Degree of spin polarisation near the Fermi level, net spin moment per atom and Fermi velocity in a set of crystals of space group R3m

What follows is a table of degree of spin polarisation near the Fermi level, net spin moment per atom and Fermi velocity for 6 crystals of space group R3m, computed with rSCAN in VASP. Structures came from an earlier relaxation with PBEsol. Unlike the other columns, the mean atomic mass follows from the formula alone.

```
crystal,degree of spin polarisation (%),mean atomic mass (u),net moment per atom (μB),mean Fermi velocity (×10⁵ m/s)
CoNiPt2,62.2,127,0.8,4.073
HfCrNO,98.1,65,0.3,2.950
HfFeNO,100.0,66,0.8,1.704
CoCuPt2,43.2,128,0.6,4.937
AlCoPt2,7.8,119,0.5,4.864
HfCrCN,57.7,64,0.7,4.019
```

HfFeNO has the highest degree of spin polarisation near the Fermi level here (100.0 %), and AlCoPt2 the lowest (7.8 %). Crystals with a higher Fermi velocity mostly have a lower degree of spin polarisation near the Fermi level, though not in every case. Against the tendency, CoNiPt2 and HfCrCN stand the other way round in degree of spin polarisation near the Fermi level: CoNiPt2 has the higher Fermi velocity (4.073 ×10⁵ m/s vs. 4.019 ×10⁵ m/s), but a degree of spin polarisation near the Fermi level of 62.2 %, which is higher than 57.7 %. Averaged over the 3 crystals that contain nitrogen, the degree of spin polarisation near the Fermi level is 85.3 %, compared with 37.7 % for the rest.